The table lists the density, mean nearest-neighbour distance and band gap of 15 crystals that contain oxygen, calculated with vdW-DF-cx in SIESTA. Unlike the other columns, the mean atomic mass came from the formula rather than from the calculations.

| crystal | structure | density (g/cm³) | mean atomic mass (u) | mean nearest-neighbour distance (Å) | band gap (eV) |
|---|---|---|---|---|---|
| In2O | Pn-3m | 6.045 | 81.9 | 2.221 | 0.000 |
| SrSnO3 | P4/mbm | 6.197 | 50.9 | 2.183 | 1.327 |
| CuSn3O4 | P4mm | 6.137 | 60.5 | 2.151 | 0.000 |
| SrTiO3 | cubic perovskite | 5.103 | 36.7 | 2.116 | 1.833 |
| HfSn3O8 | P-4m2 | 7.889 | 55.2 | 2.070 | 0.944 |
| InCuSn2O6 | R3 | 6.713 | 51.2 | 2.068 | 0.000 |
| ZrHfO4 | I-4m2 | 6.503 | 55.6 | 2.067 | 3.946 |
| AlBiO3 | R-3c | 8.631 | 56.8 | 2.017 | 2.348 |
| NbO2 | rutile | 5.882 | 41.6 | 2.016 | 0.000 |
| NaNbO3 | R3c | 4.498 | 32.8 | 2.015 | 2.395 |
| MgCdGeSnO6 | R3 | 6.197 | 42.4 | 1.999 | 1.202 |
| Zn4SiSnO8 | F-43m | 5.868 | 38.3 | 1.900 | 1.317 |
| LiScNbAlO6 | Pm | 3.601 | 26.8 | 1.897 | 3.690 |
| NiCuO2 | C2/m | 6.278 | 38.6 | 1.864 | 0.000 |
| LiVO3 | R-3 | 3.600 | 21.2 | 1.799 | 2.603 |

Crystals with a higher mean atomic mass mostly had a higher density as well. In2O and InCuSn2O6 went against this tendency. In2O had the higher mean atomic mass (81.9 u against 51.2 u), yet its density (6.045 g/cm³) was lower than that of InCuSn2O6 (6.713 g/cm³). The volume per atom was 22.490 Å³ for In2O and 12.660 Å³ for InCuSn2O6. Because density equals the mean atomic mass divided by the volume per atom, this difference made In2O the less dense crystal despite its heavier atoms. CuSn3O4 and HfSn3O8 formed a further exception. CuSn3O4 had the higher mean atomic mass (60.5 u against 55.2 u), yet its density was lower (6.137 g/cm³ against 7.889 g/cm³). Although its atoms were heavier on average, CuSn3O4 had the lower density of the two. This followed from its larger volume per atom (16.358 Å³ for CuSn3O4, 11.622 Å³ for HfSn3O8), since density is mean atomic mass over volume per atom. The 3 crystals that contain niobium had a mean density of 4.660 g/cm³. The others had a mean of 6.263 g/cm³. Whether every crystal listed here can be synthesised was not established by the calculations. Some are known only as hypothetical structures.